The table below lists the calculated minimum direct gap and electron affinity of 8 films with (010) faces. All values were obtained with r2SCAN+D3(BJ) in VASP 6.6.1. Before these calculations, all structures were relaxed with PBEsol.

```
crystal         crystal structure    film  minimum direct gap (eV)  electron affinity (eV)
MgCd3O4(010)                 Amm2  13.0 Å                    0.771                    4.86
Si2GeN4(010)               P2_1/m   7.4 Å                    1.311                    4.77
Ga3AsPN(010)                   Cm   5.5 Å                    1.247                    4.53
Al2InAsP2(010)               Imm2  12.0 Å                    1.837                    4.40
ZnBi(010)                    Pbca   7.9 Å                    0.635                    4.13
GaInAs2(010)                   Cm   4.1 Å                    2.057                    3.54
SrCl2(010)                   Pnnm  10.0 Å                    5.815                    2.05
CaH2(010)                    Pnma   7.1 Å                    3.816                    0.97
```

There is a general tendency for the electron affinity to be smaller in crystals whose minimum direct gap is larger. Against this trend, Si2GeN4(010) has a larger minimum direct gap than ZnBi(010) (1.311 eV versus 0.635 eV), and still the electron affinity of Si2GeN4(010) is larger: 4.77 eV against 4.13 eV. Among these crystals, SrCl2(010) has the largest minimum direct gap (5.815 eV), while ZnBi(010) has the smallest (0.635 eV).